The table lists 13 crystals of space group P31m that contain nitrogen. For each, it gives the lattice parameter c and Poisson's ratio. The values were calculated with r2SCAN in the unnamed code.

```
crystal     c (Å)  Poisson's ratio
Al5GaN6      5.02           0.2429
Al3Ga2InN6   5.19           0.2645
Al6AsN5      5.19           0.2498
Al2Ga3InN6   5.19           0.2625
Al3GaIn2N6   5.31           0.2789
Sc6AsN5      5.41           0.3535
In5BN6       5.43           0.3070
ScAl2In3N6   5.44           0.3128
Al2GaIn3N6   5.47           0.2943
AlIn5N6      5.60           0.3094
GaIn5N6      5.63           0.3126
ScIn5N6      5.67           0.3323
In6AsN5      5.93           0.3208
```

The highest Poisson's ratio belonged to Sc6AsN5. It came to 0.3535. The lowest belonged to Al5GaN6, at 0.2429. Poisson's ratio and lattice parameter c tended to rise together. A higher Poisson's ratio usually came with a larger lattice parameter c. The tendency failed for Sc6AsN5 and AlIn5N6. Sc6AsN5 had a higher Poisson's ratio (0.3535 against 0.3094). But its lattice parameter c of 5.41 Å was smaller than the 5.60 Å of AlIn5N6. The mean Poisson's ratio was 0.3329 for the 3 crystals that contain scandium. It was 0.2843 for all other crystals.